## Crystals that contain oxygen: elastic constant C33, elastic constant C12 and Young's modulus

The table below lists the elastic constant C33, elastic constant C12 and Young's modulus of 12 crystals that contain oxygen, all calculated with SevenNet-l3i5 in SevenNet 0.13.0.

| crystal | C33 (GPa) | C12 (GPa) | Young's modulus (GPa) |
|---|---|---|---|
| NaO3 (I4/mcm) | 60 | 32 | 30.63 |
| ScAuO2 (R-3m) | 306 | 77 | 96.69 |
| Sn2CO (R-3m) | 154 | 84 | 43.26 |
| ZrNbSi2O8 (I-4m2) | 463 | 85 | 222.21 |
| LuY2ScO6 (R3) | 169 | 101 | 167.60 |
| Lu3AlO6 (R-3) | 221 | 105 | 196.20 |
| Li2TaNbO6 (P4/m) | 474 | 105 | 227.69 |
| ScGaCuO4 (R3m) | 206 | 137 | 121.52 |
| Zn2GePbO6 (R3) | 224 | 139 | 159.78 |
| Lu2ScAlO6 (R3) | 236 | 147 | 197.68 |
| LaIn3B4O12 (R32) | 155 | 156 | 85.43 |
| TaNbO4F2 (P4/mmm) | 331 | 224 | 211.39 |

- Li2TaNbO6 comes out with the highest Young's modulus in the table, 227.69 GPa, while NaO3 has the lowest, 30.63 GPa.
- Crystals with a higher elastic constant C33 mostly also have a higher Young's modulus.
- One case that goes against this is ScAuO2 compared with LuY2ScO6. With an elastic constant C33 of 306 GPa against 169 GPa, ScAuO2 has the higher elastic constant C33, but its Young's modulus of 96.69 GPa is lower than the 167.60 GPa of LuY2ScO6.
- We split the table into the 3 crystals that contain niobium and the others. The mean Young's modulus is 220.43 GPa for the first group and 122.09 GPa for the second.

Whether all of these crystals can be made is not something these calculations answer, and a few exist only on paper.